### Computed effective electron mass and band gap for crystals of three elements

In a series of GPAW calculations with MS2, the effective electron mass and band gap were determined for 11 crystals of three elements, and the table summarizes the outcome. Before these calculations, the crystal structures had been relaxed with r2SCAN.

```
crystal             electron mass (mₑ)  band gap (eV)
AlAgTe2 (I-42d)                  0.133           1.58
AlGa2As3 (Cc)                    0.175           1.39
LiGaSe2 (I-42d)                  0.280           2.69
GaBP2 (P3m1)                     0.312           0.77
ScInO3 (R32)                     0.346           3.14
LiInSe2 (I4_1/amd)               0.459           0.71
Li2HgI4 (I-4)                    0.512           2.53
GaPO4 (I-4)                      0.552           5.29
BPO4 (I-4)                       0.555           8.14
Rb2Pt3Se4 (Fmmm)                 0.696           1.24
Rb2Pt3S4 (Fmmm)                  0.886           1.67
```

Sorting the crystals by effective electron mass does not bring their band gap into any recognizable order. Within the table, Rb2Pt3S4 has the largest effective electron mass, at 0.886 mₑ, while AlAgTe2 has the smallest, at 0.133 mₑ.